For 11 films that contain potassium we tabulate the band gap and electron affinity. These are computed results, obtained with PBEsol using the unnamed plane-wave code.

\begin{tabular}{lrrrr}
\hline
crystal & crystal structure & film & band gap (eV) & electron affinity (eV) \\
\hline
K4IrO4(100) & I4/m & 11.7 Å & 0.15 & 1.4 \\
K2SiF6(110) & Fm-3m & 8.6 Å & 6.86 & 1.4 \\
KLaTiO4(100) & P4/nmm & 9.5 Å & 2.53 & 2.0 \\
KLaTi2O6(100) & I-42m & 5.5 Å & 3.13 & 2.0 \\
KInI2(010) & – & 12 Å, K at the surface & 1.32 & 2.2 \\
K4PdPt(11-20) & R-3m & 8.0 Å & 0.76 & 2.3 \\
KAuS(100) & Cmcm & 12.5 Å & 1.94 & 2.6 \\
KHgAs(11-20) & P6\_3/mmc & 9.0 Å & 0.79 & 3.1 \\
KSbO3(10-11) & R-3 & 4.5 Å & 2.55 & 3.2 \\
K2BiSbTe4(010) & C2/m & 8.9 Å & 1.20 & 3.2 \\
KNa2SbS4(001) & I-42m & 7.8 Å & 2.35 & 3.9 \\
\hline
\end{tabular}

Although KLaTiO4(100) and KSbO3(10-11) are almost matched in band gap (2.53 eV versus 2.55 eV), they are well apart in electron affinity (2.0 eV versus 3.2 eV). Across the table, the electron affinity does not follow the band gap in any clear way. The 3 crystals that contain antimony have a mean electron affinity of 3.4 eV, the others a mean of 2.1 eV.